Computed formation energy, lattice parameter a and density across crystals of the Cu3Au type

Using UPET with PET-OMat-S, the formation energy, lattice parameter a and density were calculated for 13 crystals of the Cu3Au type, and the table below gives the values.

```
crystal,formation energy (eV/atom),a (Å),density (g/cm³)
Li3Fe,0.39,3.957,2.05
NbCd3,0.13,4.316,8.89
PtRu3,0.07,3.841,14.60
Sc3Cu,0.03,4.354,3.99
VZn3,-0.05,3.828,7.32
Co3Pt,-0.06,3.651,12.68
TaZn3,-0.07,3.927,10.34
NbZn3,-0.17,3.942,7.83
TiGa3,-0.32,4.001,6.67
Pt3Sn,-0.38,4.059,17.48
GaPt3,-0.44,3.940,17.79
Ni3Si,-0.45,3.500,7.91
LaGa3,-0.48,4.478,6.44
```

Li3Fe has the highest formation energy in the table, 0.39 eV/atom, and LaGa3 the lowest formation energy, -0.48 eV/atom. Within this set, the formation energy and the density do not follow each other in any clear way. The formation energy shows no steady trend through VZn3 -0.05 eV/atom, NbZn3 -0.17 eV/atom, TaZn3 -0.07 eV/atom, where a single element descends its group. Taken on their own, the 3 crystals that contain gallium give a mean formation energy of -0.41 eV/atom, against -0.06 eV/atom for the rest.